## Computed values of Poisson's ratio, elastic constant C44, longitudinal speed of sound and density for crystals that contain nickel

For this report I calculated the Poisson's ratio, elastic constant C44, longitudinal speed of sound and density of 6 crystals that contain nickel with MACE-MPA-0, using MACE 0.3.16, and the results are collected in the table.

```
crystal,structure,Poisson's ratio,C44 (GPa),longitudinal speed of sound (km/s),density (g/cm³)
ThNi2,cubic Laves,0.414,24.9,3.40,11.67
InCoNi,P3m1,0.365,53.5,4.23,8.72
NiCu3Ir2,P-3m1,0.322,68.2,4.79,13.61
V6NiCu,Pm-3,0.316,49.7,5.49,6.95
FeNi2Rh,P3m1,0.321,63.0,5.51,9.28
TiNi4SiO8,F-43m,0.311,72.3,7.30,5.14
```

The density ranges from 5.14 g/cm³ for TiNi4SiO8 to 13.61 g/cm³ for NiCu3Ir2. As far as I can see, the density tends to be higher where the Poisson's ratio is higher, with some exceptions.

For ThNi2 and NiCu3Ir2, the relation is reversed. The Poisson's ratio of ThNi2 is higher (0.414 against 0.322), but its density is lower (11.67 g/cm³ against 13.61 g/cm³). A similar Poisson's ratio does not mean a similar density here. NiCu3Ir2 and FeNi2Rh have Poisson's ratios of 0.322 and 0.321, but densities of 13.61 g/cm³ and 9.28 g/cm³.